The table contains 7 point defects in crystals that contain selenium. For each crystal it shows the change in volume per atom and distance to the site's neighbours, calculated with N12 in VASP.

| crystal | crystal structure | defect | change in volume (%) | mean distance to neighbours (Å) |
|---|---|---|---|---|
| HgSe | zinc blende | Al-doped, cell of 32 atoms | −0.68 | 2.42 |
| MgZnSe2 | Cm | Ni-doped, +0.8% biaxial strain in the (10-10) plane, cell of 32 atoms | −0.46 | 2.40 |
| Cu2GeSe2S | Cmc2_1 | P-doped, cell of 36 atoms | −0.26 | 2.26 |
| Ga2CuAsSe2 | I-4m2 | Sn-doped, cell of 54 atoms | 1.05 | 2.53 |
| ScInSe2 | R3m | Br-doped, cell of 28 atoms | 1.68 | 2.78 |
| ZnCd5Se2S4 | Cm | Br-doped, cell of 24 atoms | 3.82 | 2.84 |
| Cu2ZnSnSe4 | I-42m | Bi-doped, cell of 40 atoms | 4.28 | 2.81 |

In general, the distance to the site's neighbours is larger where the change in volume per atom is larger, although there are exceptions. The tendency does not hold for P-doped Cu2GeSe2S and Al-doped HgSe. For P-doped Cu2GeSe2S, the change in volume per atom is −0.26 % and the distance to the site's neighbours is 2.26 Å. For Al-doped HgSe, they are −0.68 % and 2.42 Å. So P-doped Cu2GeSe2S has the larger change in volume per atom but the smaller distance to the site's neighbours. Among these crystals, the change in volume per atom ranges from −0.68 % for Al-doped HgSe to 4.28 % for Bi-doped Cu2ZnSnSe4.